Band gap and layer spacing in sheets that contain hydrogen

For 9 sheets that contain hydrogen, the band gap and layer spacing given below were obtained from PBE+D3(BJ) calculations performed in Quantum ESPRESSO 7.5.

```
crystal        form  band gap (eV)  layer spacing (Å)
H3OF       2 layers          7.015              3.232
LiPH2O2    2 layers          5.342              6.016
MgAl2H8    3 layers          4.499              5.740
AlHO2      2 layers          4.457              5.964
CaH2O2     3 layers          3.731              4.763
Na2SnH6O6  2 layers          3.676              4.560
HC         4 layers          3.542              4.580
MgH2O2     2 layers          3.332              4.621
Mg4H2O5    2 layers          2.625             11.920
```

The table reveals no consistent connection between band gap and layer spacing. A mean layer spacing of 7.427 Å is found for the 3 crystals that contain magnesium, against 4.853 Å for the rest.